## Crystals that contain chlorine: effective electron mass and band gap

Here we look at 6 crystals that contain chlorine. Their effective electron mass and band gap were calculated with LDA in PySCF 2.15.1 and are given in the table. The geometries were not relaxed in this step, but earlier with PBE. The mean atomic mass simply follows from each formula and does not come from the calculations.

```
crystal         structure  electron mass (mₑ)  mean atomic mass (u)  band gap (eV)
CsPbBr2Cl          P4/mmm                 0.2                   107           1.70
CsPbBrCl2          P4/mmm                 0.2                    98           1.69
CsRbICl              P4mm                 0.4                    95           3.70
Cs3La3Si2Cl4           Cc                 0.6                    84           0.58
CuCl          zinc blende                 0.2                    49           0.34
K2AlAgCl6           Fm-3m                 0.3                    43           1.67
```

The largest band gap belongs to CsRbICl (3.70 eV). The smallest band gap belongs to CuCl (0.34 eV). On the whole, the mean atomic mass goes up with the band gap: where the band gap is larger, the mean atomic mass tends to be higher too. Not every pair fits. CsRbICl has a band gap of 3.70 eV and CsPbBr2Cl one of 1.70 eV, so the band gap of CsRbICl is larger, but the mean atomic mass of CsRbICl is lower: 95 u, compared with 107 u for CsPbBr2Cl. Compare CsPbBrCl2 and K2AlAgCl6. Their band gaps are close, at 1.69 eV and 1.67 eV, while the mean atomic mass is 98 u for CsPbBrCl2 and 43 u for K2AlAgCl6.